Values of density and volume per atom in a set of crystals that contain nitrogen

The table lists the density and volume per atom of 8 crystals that contain nitrogen, calculated with CHGNet 0.3.0 in the chgnet package.

| crystal | density (g/cm³) | volume per atom (Å³) |
|---|---|---|
| MgSiN2 (R-3m) | 3.9 | 8.6 |
| Nb3CrN4 (Imm2) | 7.6 | 10.5 |
| AlGa2N3 (I-4m2) | 5.1 | 11.3 |
| Nb2VN3 (P-6m2) | 7.5 | 10.3 |
| AlGaInN3 (Cmc2_1) | 5.6 | 12.6 |
| Ta2V2CrN5 (P3m1) | 10.2 | 9.6 |
| HfN (rock salt) | 13.7 | 11.6 |
| Sc2AlGaN4 (P3m1) | 3.9 | 12.8 |

No clear trend connects density with volume per atom in this set. Density equals the mean atomic mass divided by the volume per atom. With mass in u and volume in Å³, multiplying by 1.6605 gives g/cm³. Grouping the crystals by whether they contain gallium gives a mean density of 4.9 g/cm³ for the 3 that do and 8.6 g/cm³ for the others.